Results for crystals that contain cadmium: Fermi velocity, band gap, mean nearest-neighbour distance and density

We calculate the Fermi velocity, band gap, mean nearest-neighbour distance and density of 6 crystals that contain cadmium with PBEsol in VASP, and the table below gives the results.

```
crystal  structure  mean Fermi velocity (×10⁵ m/s)  band gap (eV)  mean nearest-neighbour distance (Å)  density (g/cm³)
CaCd2       I4/mmm                           7.852          0.000                               3.0830              6.0
ZrCd        P4/nmm                           3.732          0.000                               3.0556              8.0
MgCd          Pmma                           9.668          0.000                               3.0169              5.5
Zn2CdSn      F-43m                          10.726          0.000                               2.9598              7.5
Cd2PF         R-3m                           4.678          0.000                               2.6324              6.5
CdFeCo2     P4/mmm                           2.516          0.000                               2.4760              9.4
```

The density is highest for CdFeCo2, at 9.4 g/cm³, and lowest for MgCd, at 5.5 g/cm³. We see Fermi velocity and density move in opposite directions in most rows: a crystal with a higher Fermi velocity usually has a lower density. Zn2CdSn and CaCd2 go against this tendency: Zn2CdSn has the higher Fermi velocity (10.726 ×10⁵ m/s against 7.852 ×10⁵ m/s), yet its density is higher, 7.5 g/cm³ against 6.0 g/cm³. PBEsol tends to underestimate band gaps compared with measurement.